## Maximum shift of a host atom and density of states near the Fermi level across point defects in crystals that contain molybdenum

The 15 point defects in crystals that contain molybdenum in the table below are compared by their maximum shift of a host atom and density of states near the Fermi level. Every entry is a calculated value, obtained with PBE as implemented in the unnamed plane-wave code.

| crystal | crystal structure | defect | max. shift of a host atom (Å) | DOS within 0.4 eV of the Fermi level (states/eV per atom) |
|---|---|---|---|---|
| MoP | WC type | P interstitial, cell of 37 atoms | 0.3 | 0.42 |
| WMoN2 | Pmm2 | W vacancy, cell of 31 atoms | 0.1 | 0.46 |
| ReMoTe2S2 | Imm2 | Te vacancy (next to 2 Mo and 1 Re), cell of 23 atoms | 0.1 | 0.38 |
| AlW3Mo2N6 | Cm | Mo vacancy (site 2 of 2), cell of 35 atoms | 0.2 | 0.35 |
| TaMoSe4 | – | Ta vacancy, sheet, cell of 35 atoms | 0.5 | 0.40 |
| VMoN2 | P6_3/mmc | Mo vacancy, cell of 31 atoms | 0.1 | 0.28 |
| W3Mo5N8 | Cm | N vacancy (site 3 of 6), cell of 31 atoms | 0.1 | 0.42 |
| NbMo2CN2 | P3m1 | Mo vacancy (next to 6 N), cell of 23 atoms | 0.1 | 0.36 |
| TaMoN2 | P-3m1 | N vacancy (site 2 of 2), cell of 31 atoms | 0.1 | 0.44 |
| MoTe2 | – | Mo-on-Te antisite (site 1 of 2), sheet, cell of 36 atoms | 0.2 | 0.33 |
| MoSiGe | Pmn2_1 | Ge vacancy (10-fold site), cell of 23 atoms | 0.1 | 0.40 |
| WMo3N4 | P-3m1 | Mo vacancy (site 2 of 2), cell of 31 atoms | 0.1 | 0.39 |
| W2MoN3 | R32 | B interstitial, cell of 25 atoms | 0.7 | 0.45 |
| NbMoN2 | Pmm2 | N vacancy (next to 2 Mo and 4 Nb), cell of 31 atoms | 0.0 | 0.41 |
| MoC | WC type | Mo vacancy, cell of 35 atoms | 0.1 | 0.31 |

The highest density of states near the Fermi level in the table belongs to the W vacancy in WMoN2 (0.46 states/eV per atom), the lowest to the Mo vacancy in VMoN2 (0.28 states/eV per atom). No consistent connection between density of states near the Fermi level and maximum shift of a host atom can be read from these values.